### Computed longitudinal speed of sound, density, elastic constant C13 and elastic constant C44 for crystals of space group P4/mmm that contain oxygen

The table lists the longitudinal speed of sound, density, elastic constant C13 and elastic constant C44 of 7 crystals of space group P4/mmm that contain oxygen, calculated with PET-OMat-S in UPET.

| crystal | longitudinal speed of sound (km/s) | density (g/cm³) | C13 (GPa) | C44 (GPa) |
|---|---|---|---|---|
| K2ZrMoO6 | 7.724 | 4.4 | 56.06 | 72.9 |
| BaSrZr2O6 | 6.904 | 5.6 | 75.94 | 76.6 |
| La2AlGaO6 | 6.974 | 6.8 | 118.66 | 119.0 |
| SrFe2PbO6 | 5.760 | 6.9 | 86.35 | 87.1 |
| Ba2TaSbO6 | 5.280 | 7.2 | 65.93 | 47.7 |
| CdSnO2 | 4.684 | 7.2 | 85.13 | 36.9 |
| HfVCu2O4 | 5.414 | 8.2 | 132.47 | 18.1 |

- Across the table, the elastic constant C44 largely falls as the density rises.
- The trend does not hold for La2AlGaO6 compared with K2ZrMoO6. With a density of 6.8 g/cm³ against 4.4 g/cm³, La2AlGaO6 still has the higher elastic constant C44, 119.0 GPa against 72.9 GPa.
- The highest elastic constant C44 belongs to La2AlGaO6 and the lowest elastic constant C44 to HfVCu2O4.